# Crystals that contain indium: calculated band gaps

The band gaps in this table belong to 20 crystals that contain indium and result from calculations with RPBE in GPAW. All calculations use geometries relaxed beforehand with PBEsol. The column with the mean atomic mass follows from the formula and does not depend on the calculations.

\begin{tabular}{lrrr}
\hline
crystal & structure & band gap (eV) & mean atomic mass (u) \\
\hline
In3AuAs2Se2 & P-4m2 & 0.0 & 106 \\
InAs & wurtzite & 0.0 & 95 \\
In8SbAs4P3 & R3m & 0.0 & 90 \\
YIn3N4 & Pmmm & 0.0 & 61 \\
CaIn & I4/mmm & 0.0 & 77 \\
Al2In2SbP3 & Amm2 & 0.2 & 62 \\
Al2In4Sb2AsP3 & Cm & 0.4 & 77 \\
In2Au2S3O3 & C2 & 0.5 & 77 \\
GaIn3P4 & P-43m & 1.0 & 67 \\
Al2GaInAs3P & Pm & 1.2 & 62 \\
In2O3 & Ia-3 & 1.2 & 56 \\
In2O3 & R-3c & 1.3 & 56 \\
Sc2InN3 & P2\_1/m & 1.3 & 41 \\
Al5InAg6O12 & P-31m & 1.4 & 45 \\
GaInO3 & P6\_3/mmc & 1.7 & 47 \\
LuGa2InO6 & P-3m1 & 1.9 & 53 \\
ScAlInN3 & Imm2 & 2.0 & 38 \\
AlGaIn2O6 & R3 & 2.3 & 42 \\
ScAlGaInO6 & Cm & 3.0 & 35 \\
In2Si2O7 & C2/m & 3.1 & 36 \\
\hline
\end{tabular}

You can see a tendency for the mean atomic mass to be lower where the band gap is larger. In2Au2S3O3 and YIn3N4 go against the tendency. The band gap of In2Au2S3O3 is larger (0.5 eV, compared with 0.0 eV), and still its mean atomic mass is higher: 77 u compared with 61 u. If you average the band gap over the 9 crystals that contain oxygen, you get 1.8 eV. For the remaining crystals you get 0.6 eV.

Whether all of these crystals can be made is a question these calculations do not answer. Some exist only on paper.